## Calculated Debye temperature, minimum optical phonon frequency and Poisson's ratio of crystals that contain silicon

The following table collects Debye temperature, minimum optical phonon frequency and Poisson's ratio for 8 crystals that contain silicon. These are calculated values, obtained with PET-MAD-S 1.6 using UPET.

```json
[
  {"crystal": "SiGe2Sn3", "structure": "Cm", "elastic Debye temperature (K)": 250, "min. optical phonon at Γ (cm⁻¹)": 52.96, "Poisson's ratio": 0.27},
  {"crystal": "SrSi2", "structure": "Pnma", "elastic Debye temperature (K)": 311, "min. optical phonon at Γ (cm⁻¹)": 61.72, "Poisson's ratio": 0.25},
  {"crystal": "Pd3PtSi2Ge2", "structure": "Pm", "elastic Debye temperature (K)": 337, "min. optical phonon at Γ (cm⁻¹)": 67.07, "Poisson's ratio": 0.31},
  {"crystal": "LaZn3Si2", "structure": "P6/mmm", "elastic Debye temperature (K)": 275, "min. optical phonon at Γ (cm⁻¹)": 67.40, "Poisson's ratio": 0.35},
  {"crystal": "WMoSi4", "structure": "Cmme", "elastic Debye temperature (K)": 642, "min. optical phonon at Γ (cm⁻¹)": 132.67, "Poisson's ratio": 0.15},
  {"crystal": "Ti2WSi6", "structure": "C2/m", "elastic Debye temperature (K)": 584, "min. optical phonon at Γ (cm⁻¹)": 139.96, "Poisson's ratio": 0.20},
  {"crystal": "ZrTi2NbSi8", "structure": "Amm2", "elastic Debye temperature (K)": 592, "min. optical phonon at Γ (cm⁻¹)": 154.20, "Poisson's ratio": 0.22},
  {"crystal": "Si5C7", "structure": "C2", "elastic Debye temperature (K)": 1194, "min. optical phonon at Γ (cm⁻¹)": 321.93, "Poisson's ratio": 0.18}
]
```

If we compare the Debye temperature with the minimum optical phonon frequency, we see a general tendency for a higher Debye temperature to come with a higher minimum optical phonon frequency. SrSi2 and LaZn3Si2 are one example that goes against this tendency. SrSi2 has the higher Debye temperature (311 K against 275 K), but its minimum optical phonon frequency is lower: 61.72 cm⁻¹ against 67.40 cm⁻¹. Among the crystals in the table, Si5C7 has the highest minimum optical phonon frequency (321.93 cm⁻¹), and SiGe2Sn3 has the lowest minimum optical phonon frequency (52.96 cm⁻¹).